**Distance to the site's neighbours, change in volume per atom and maximum gap near the Fermi level of point defects in crystals that contain oxygen**

The distance to the site's neighbours, change in volume per atom and maximum gap near the Fermi level below were calculated for 6 point defects in crystals that contain oxygen with PBEsol, using VASP 6.6.1.

```
crystal   crystal structure                                          defect  mean distance to neighbours (Å)  change in volume (%)  max. gap near the Fermi level (eV)
KNbO3                  Amm2  16.7% W, −1% biaxial strain in the (100) plane                           1.9437                 −0.22                               1.511
SiO2                     P1                      Ge-doped, cell of 24 atoms                           1.7447                  1.13                               5.232
MgZn2O3                  R3                      In-doped, cell of 24 atoms                           2.1108                  3.54                               0.947
Ba2PbO4              I4/mmm                                          25% Cl                           2.5922                 28.31                               0.452
LaLuO3                 Pnma                                        8.33% Cl                           2.7414                  6.89                               3.703
Mg2Zn3O5                R3m                                        11.1% Al                           1.8042                 −0.02                               1.180
```

The largest change in volume per atom belongs to Ba2PbO4 with 25% Cl at 28.31 %, the smallest change in volume per atom to KNbO3 with 16.7% W at −0.22 %. On the whole, the change in volume per atom is larger where the distance to the site's neighbours is larger. KNbO3 with 16.7% W goes against this: its distance to the site's neighbours is larger than that of Ge-doped SiO2 (1.9437 Å against 1.7447 Å), yet its change in volume per atom is smaller (−0.22 % against 1.13 %).